All the values in the table below come from calculations, not measurements: PBEsol in GPAW was used to work out the work function, net spin moment per atom and mean nearest-neighbour distance of 6 films with (100) faces that contain oxygen.

```json
[
  {"crystal": "TiVO4(100)", "crystal structure": "I-4m2", "film": "3.7 Å", "work function (eV)": 4.73, "net moment per atom (μB)": 0.10, "mean nearest-neighbour distance (Å)": 1.804},
  {"crystal": "VMnO4(100)", "crystal structure": "Cmmm", "film": "6.3 Å", "work function (eV)": 6.17, "net moment per atom (μB)": 0.60, "mean nearest-neighbour distance (Å)": 1.810},
  {"crystal": "VO2(100)", "crystal structure": "–", "film": "11 Å, O at the surface", "work function (eV)": 5.75, "net moment per atom (μB)": 0.33, "mean nearest-neighbour distance (Å)": 1.846},
  {"crystal": "TiNbO4(100)", "crystal structure": "I-4m2", "film": "7.8 Å", "work function (eV)": 3.84, "net moment per atom (μB)": 0.00, "mean nearest-neighbour distance (Å)": 1.874},
  {"crystal": "V5S2O8(100)", "crystal structure": "–", "film": "11 Å, S at the surface", "work function (eV)": 5.84, "net moment per atom (μB)": 0.32, "mean nearest-neighbour distance (Å)": 1.901},
  {"crystal": "Ti3Nb3Se2O10(100)", "crystal structure": "–", "film": "10 Å, Se at the surface", "work function (eV)": 5.09, "net moment per atom (μB)": 0.07, "mean nearest-neighbour distance (Å)": 2.021}
]
```

There is a tendency here: the larger the net spin moment per atom, the larger the work function. It does not hold for every pair. Not every pair follows this. The work function of TiVO4(100) (4.73 eV) is smaller than that of Ti3Nb3Se2O10(100) (5.09 eV), even though TiVO4(100) has a larger net spin moment per atom, 0.10 μB against 0.07 μB. The 3 crystals that contain titanium have a mean work function of 4.55 eV, while the rest have a mean of 5.92 eV. Of the crystals in the table, VMnO4(100) has the largest work function, at 6.17 eV, and TiNbO4(100) has the smallest, at 3.84 eV.